In this table, 16 films with (010) faces that contain arsenic appear with their mean nearest-neighbour distance and surface energy. None of the numbers were measured. All were calculated with PET-OMat-S in UPET.

| crystal | crystal structure | film | mean nearest-neighbour distance (Å) | surface energy (J/m²) |
|---|---|---|---|---|
| Nb3AsP2(010) | Imm2 | 15.2 Å | 2.52 | 2.32 |
| Mn2AsP(010) | Pmc2_1 | 11.8 Å | 2.29 | 1.76 |
| CrAs(010) | Pnma | 7.2 Å | 2.46 | 1.27 |
| GaNi2As(010) | Pmc2_1 | 17.0 Å | 2.34 | 1.27 |
| NiAs2(010) | Pnnm | 14.4 Å | 2.35 | 0.91 |
| GaIn2AsN2(010) | Imm2 | 7.5 Å | 2.15 | 0.77 |
| Al6SbAs4P(010) | Cm | 6.1 Å | 2.45 | 0.74 |
| Al4SbAsP2(010) | Cm | 6.1 Å | 2.41 | 0.70 |
| AlGa3As3P(010) | Cm | 6.0 Å | 2.42 | 0.67 |
| Ga3As2P(010) | Imm2 | 5.9 Å | 2.42 | 0.60 |
| AlGa2As2P(010) | Imm2 | 12.0 Å | 2.41 | 0.56 |
| Ga4SbAsP2(010) | Cm | 8.0 Å | 2.42 | 0.53 |
| GaAlAs2(010) | Cm | 4.0 Å | 2.42 | 0.51 |
| Al2In3As2P3(010) | Cm | 4.1 Å | 2.41 | 0.50 |
| CoAgAs4(010) | P2_1/c | 12.0 Å | 2.35 | 0.48 |
| Al2SbAs(010) | Cm | 10.6 Å | 2.62 | 0.34 |

Sorting the entries by surface energy does not put them in any recognisable order of mean nearest-neighbour distance.